Band gap, maximum zone-centre phonon frequency without LO shift, density and lattice parameter a in crystals of space group P4/nmm that contain lead

Calculated with PBEsol in the unnamed code: band gap, maximum zone-centre phonon frequency without LO shift, density and lattice parameter a of 6 crystals of space group P4/nmm that contain lead.

```
crystal,band gap (eV),"max. phonon at Γ, no LO shift (cm⁻¹)",density (g/cm³),a (Å)
ThCu2Pb2,0.00,219.31,11.87,4.54
ThPb2,0.00,117.06,11.90,4.57
PbClF,3.35,287.34,7.30,4.07
PbIF,1.87,267.01,7.41,4.16
PbBrF,2.46,262.36,7.83,4.15
TiMnCo4Pb2,0.00,246.85,11.24,4.29
```

Sorted by density, the crystals stand in exactly the reverse order of their maximum zone-centre phonon frequency without LO shift. Of the crystals listed, 3 contain fluorine. For them the density averages 7.51 g/cm³. The remaining crystals average 11.67 g/cm³. Nearly equal density (11.87 g/cm³ for ThCu2Pb2, 11.90 g/cm³ for ThPb2) comes here with clearly different maximum zone-centre phonon frequency without LO shift, 219.31 cm⁻¹ against 117.06 cm⁻¹. The density ranges from 7.30 g/cm³ for PbClF to 11.90 g/cm³ for ThPb2.